Point defects in crystals that contain tungsten: maximum shift of a host atom and gap between filled and empty levels

The table lists the maximum shift of a host atom and gap between filled and empty levels of 11 point defects in crystals that contain tungsten. All values were calculated with GFN1-xTB in tblite 0.8.0.

| crystal | crystal structure | defect | max. shift of a host atom (Å) | gap between filled and empty levels (eV) |
|---|---|---|---|---|
| WMoSe4 | Pmma | Mo-on-W antisite, cell of 24 atoms | 0.041 | 1.17 |
| W2Mo2Se7S | Cm | S-on-Se antisite (site 5 of 7), cell of 24 atoms | 0.021 | 1.14 |
| W4Se7S | P3m1 | S-on-Se antisite (site 6 of 7), cell of 36 atoms | 0.036 | 1.11 |
| WMo3Se5S3 | P3m1 | S vacancy (site 1 of 3), cell of 35 atoms | 0.197 | 0.68 |
| WMoSe2S2 | P3m1 | Se-on-W antisite, cell of 24 atoms | 0.128 | 0.32 |
| W4Se3S5 | P3m1 | Se vacancy (site 2 of 3), cell of 35 atoms | 0.154 | 0.12 |
| W2SeS3 | P3m1 | F interstitial, cell of 25 atoms | 0.987 | 0.00 |
| WMo3Se8 | Pmm2 | W interstitial, cell of 25 atoms | 1.296 | 0.00 |
| WMoSe3S | P3m1 | Mo interstitial, cell of 25 atoms | 1.223 | 0.00 |
| W3MoS8 | P-6m2 | H interstitial, cell of 49 atoms | 0.147 | 0.00 |
| W2Mo2Se5S3 | P3m1 | S-on-Mo antisite (next to 6 Se), cell of 36 atoms | 0.538 | 0.00 |

The maximum shift of a host atom is largest for the W interstitial in WMo3Se8, 1.296 Å, and smallest for the S-on-Se antisite in W2Mo2Se7S, 0.021 Å. There is a negative tendency. Where the maximum shift of a host atom is larger, the gap between filled and empty levels is mostly smaller. Compare the S vacancy in WMo3Se5S3 and the H interstitial in W3MoS8. The maximum shift of a host atom of the S vacancy in WMo3Se5S3 is larger: 0.197 Å against 0.147 Å. But its gap between filled and empty levels is larger: 0.68 eV against 0.00 eV.